Below are 15 point defects in crystals that contain manganese. For each one the maximum shift of a host atom and maximum atomic spin moment were calculated with PBE, using VASP.

| crystal | crystal structure | defect | max. shift of a host atom (Å) | max. spin moment of an atom (μB) |
|---|---|---|---|---|
| MnPtSb | half-Heusler | Sb interstitial, cell of 25 atoms | 2.56 | 4.0 |
| LiMn2Se4 | spinel | Li vacancy, cell of 27 atoms | 0.05 | 3.4 |
| MnZn3 | Cu3Au type | H interstitial, cell of 33 atoms | 0.12 | 3.0 |
| MnB2 | P6/mmm | B interstitial, cell of 25 atoms | 0.40 | 2.3 |
| MnZnF4 | Cmmm | F vacancy (next to 2 Mn and 1 Zn), cell of 23 atoms | 0.87 | 4.6 |
| Mn2CoCuSb2 | R3m | Mn vacancy (4-fold site), cell of 23 atoms | 0.10 | 3.7 |
| Mg3MnTe4 | P-4m2 | Mn vacancy, cell of 31 atoms | 0.10 | 4.2 |
| MnInNi2 | Heusler | Mn vacancy, cell of 31 atoms | 0.05 | 3.6 |
| MnS | I-4m2 | S vacancy, +2% biaxial strain in the (001) plane, cell of 31 atoms | 0.39 | 4.2 |
| Ti2MnNiO6 | R3 | Mn-on-Ni antisite, cell of 40 atoms | 0.04 | 4.3 |
| Li2MnNiO4 | I-4m2 | Ni-on-Mn antisite, cell of 32 atoms | 0.08 | 3.2 |
| Mn4Se7S | R3 | Mn vacancy (next to 6 Se), cell of 23 atoms | 0.06 | 1.5 |
| CaMn2O4 | C2/c | Mn vacancy (site 1 of 2), cell of 27 atoms | 1.31 | 3.5 |
| MnNi3 | Cu3Au type | Ni vacancy, cell of 31 atoms | 0.07 | 3.3 |
| MnFePd6 | Fm-3m | Fe vacancy, cell of 31 atoms | 0.01 | 3.9 |

Compare the maximum shift of a host atom with the maximum atomic spin moment. No clear pattern appears. Of all the crystals, the F vacancy in MnZnF4 has the largest maximum atomic spin moment. It is 4.6 μB. At the other end stands the Mn vacancy in Mn4Se7S, with 1.5 μB.